# Table of transverse speed of sound, shear modulus and minimum direct gap for crystals of space group Fm-3m that contain fluorine

For 12 crystals of space group Fm-3m that contain fluorine, the table gives the transverse speed of sound, shear modulus and minimum direct gap as we calculate them with PBE, using Quantum ESPRESSO.

<table>
<tr><th>crystal</th><th>transverse speed of sound (km/s)</th><th>shear modulus (GPa)</th><th>minimum direct gap (eV)</th></tr>
<tr><td>Tl2SiF6</td><td>0.92</td><td>4.8</td><td>5.0</td></tr>
<tr><td>Cs2PbF6</td><td>0.96</td><td>4.2</td><td>3.8</td></tr>
<tr><td>Ag2SiF6</td><td>1.18</td><td>6.8</td><td>2.7</td></tr>
<tr><td>Cs2GeF6</td><td>1.21</td><td>5.7</td><td>6.0</td></tr>
<tr><td>Cs2SiF6</td><td>1.29</td><td>6.0</td><td>6.9</td></tr>
<tr><td>Rb2SiF6</td><td>1.55</td><td>7.7</td><td>7.0</td></tr>
<tr><td>Cs2NaBiF6</td><td>1.75</td><td>15.2</td><td>5.2</td></tr>
<tr><td>K2SiF6</td><td>1.88</td><td>9.2</td><td>7.2</td></tr>
<tr><td>Cs2NaInF6</td><td>1.93</td><td>17.2</td><td>5.3</td></tr>
<tr><td>Na2NiF6</td><td>2.03</td><td>13.0</td><td>1.6</td></tr>
<tr><td>RbKZn2F6</td><td>2.80</td><td>33.4</td><td>3.7</td></tr>
<tr><td>RbKMg2F6</td><td>3.48</td><td>42.1</td><td>6.9</td></tr>
</table>

No clear tendency connects transverse speed of sound and minimum direct gap in the table. The minimum direct gap is largest for K2SiF6, at 7.2 eV, and smallest for Na2NiF6, at 1.6 eV.